# Films that contain selenium: electron affinity, minimum direct gap and surface energy

Here you will find 10 films that contain selenium, each with its electron affinity, minimum direct gap and surface energy. None of these values are measured. They come from PBE calculations run in the unnamed plane-wave code.

```
crystal	crystal structure	film	electron affinity (eV)	minimum direct gap (eV)	surface energy (J/m²)
HgCdSe2(110)	Pmn2_1	11.4 Å	4.81	0.67	0.183
Pb5Se3S2(110)	C2/m	12.3 Å	3.85	0.93	0.317
CdHg2Te2Se(11-20)	P3m1	6.9 Å	4.22	0.94	0.152
Pb2SeS(110)	P4mm	18.4 Å	3.51	1.02	0.166
ZnCd2Se2S(100)	I-4m2	8.4 Å	4.25	1.49	0.295
BiSeCl(001)	Pnma	11.7 Å	4.37	1.75	0.073
NaLaSeO(11-20)	R3m	6.0 Å	2.51	1.77	0.551
Mg5TeSe3S(100)	Imm2	4.3 Å	3.19	2.49	0.351
AlAgSe2(110)	I-42d	4.3 Å	3.55	2.94	0.261
Li2Se(111)	antifluorite	17.4 Å	1.42	3.22	0.286
```

Across the table, a larger minimum direct gap tends to go with a smaller electron affinity. BiSeCl(001) and Pb5Se3S2(110) go against this tendency. BiSeCl(001) has the larger minimum direct gap of the two (1.75 eV against 0.93 eV), yet its electron affinity (4.37 eV) is larger than that of Pb5Se3S2(110) (3.85 eV). A further exception is AlAgSe2(110). Its minimum direct gap is larger than that of NaLaSeO(11-20) (2.94 eV against 1.77 eV), but its electron affinity is larger (3.55 eV against 2.51 eV). The mean minimum direct gap is 1.03 eV among the 3 crystals that contain cadmium and 2.02 eV among the others.